Values of elastic constant C13, formation energy and elastic constant C33 were computed with r2SCAN in the unnamed plane-wave code for 9 crystals that contain titanium. They are listed below.

| crystal | structure | C13 (GPa) | formation energy (eV/atom) | C33 (GPa) |
|---|---|---|---|---|
| Ti2CO | R-3m | 138.29 | -1.993 | 424.76 |
| Ti3AlN4 | R-3m | 154.62 | -1.775 | 566.60 |
| MgTiN2 | P3m1 | 75.94 | -1.411 | 423.12 |
| Li5TiAs2N | P4/mmm | 21.63 | -0.817 | 224.83 |
| Ti2GaNi2P | R3m | 92.33 | -0.791 | 299.44 |
| Ti2TaRu3 | P4/mmm | 156.20 | -0.698 | 422.37 |
| TiAgPt2 | P-6m2 | 122.70 | -0.452 | 253.67 |
| TiTaAl2 | P4/mmm | 93.28 | -0.366 | 219.02 |
| Ti2Al5W | P4/mmm | 80.40 | -0.317 | 222.28 |

Ti2Al5W has the highest formation energy (-0.317 eV/atom) and Ti2CO the lowest (-1.993 eV/atom). The elastic constant C33 and the formation energy tend to change in opposite directions: crystals with a higher elastic constant C33 mostly have a lower formation energy. Ti2TaRu3 has a higher elastic constant C33 than Li5TiAs2N (422.37 GPa against 224.83 GPa), but its formation energy is higher (-0.698 eV/atom against -0.817 eV/atom). For the 3 crystals that contain nitrogen, the mean formation energy is -1.334 eV/atom. The rest have a mean of -0.770 eV/atom.